The table lists the minimum direct gap and effective electron mass of 8 crystals of four elements, as calculated at the MS2 level with VASP 6.6.1. All structures had been relaxed previously, using r2SCAN+rVV10. Unlike the other quantities, the mean atomic mass follows from the composition alone and was not obtained from the calculations.

| crystal | mean atomic mass (u) | minimum direct gap (eV) | electron mass (mₑ) |
|---|---|---|---|
| Ca2GeSnF8 (P4mm) | 35 | 3.8 | 0.711 |
| Sr2GeSnF8 (P4mm) | 43 | 3.8 | 0.705 |
| GeSnPb2F8 (P4mm) | 63 | 3.5 | 1.118 |
| NbSn2BiO6 (R3) | 64 | 2.3 | 1.055 |
| WMo3Te6S2 (Imm2) | 108 | 0.6 | 0.605 |
| SiPbTeC (R3m) | 94 | 0.6 | 0.274 |
| GeBiSbTe4 (R3m) | 131 | 0.6 | 0.101 |
| Pb4TeSe2S (Pm) | 143 | 0.4 | 0.347 |

Averaged over the 4 crystals that contain tellurium, the minimum direct gap is 0.6 eV. For the remaining crystals, the average is 3.3 eV. Where the minimum direct gap is larger, the mean atomic mass is mostly lower.